### Crystals that contain aluminium: mean nearest-neighbour distance, density of states near the Fermi level, Fermi velocity and density

The table lists the mean nearest-neighbour distance, density of states near the Fermi level, Fermi velocity and density of 8 crystals that contain aluminium. All values were calculated with r2SCAN in VASP 6.6.1.

```
crystal  structure  mean nearest-neighbour distance (Å)  DOS within 0.2 eV of the Fermi level (states/eV per atom)  mean Fermi velocity (×10⁵ m/s)  density (g/cm³)
TiAlNi2    Heusler                               2.5321                                                       0.82                            3.23              6.4
TiAlFe2    Heusler                               2.5082                                                       0.78                            2.15              6.4
ZrAl          Cmcm                               2.7638                                                       0.60                            4.54              5.0
NbAl          Cmme                               2.7331                                                       0.49                            5.00              5.9
AlNiCu2    Heusler                               2.4772                                                       0.39                            8.32              7.5
AlHgO2        R-3m                               2.1446                                                       0.36                            3.71              9.3
MgAl2    CdI2 type                               2.8605                                                       0.34                           12.18              2.4
AlCu2Ag    Heusler                               2.6090                                                       0.25                           13.05              8.0
```

The density of AlHgO2 is the highest in this set, at 9.3 g/cm³. At the other end, MgAl2 has a density of 2.4 g/cm³. There is an inverse tendency between density and mean nearest-neighbour distance. Crystals with a higher density mostly show a smaller mean nearest-neighbour distance. An example against the trend is AlCu2Ag. Its density of 8.0 g/cm³ exceeds the 6.4 g/cm³ of TiAlFe2. Its mean nearest-neighbour distance of 2.6090 Å is nonetheless larger than that of TiAlFe2, which is 2.5082 Å.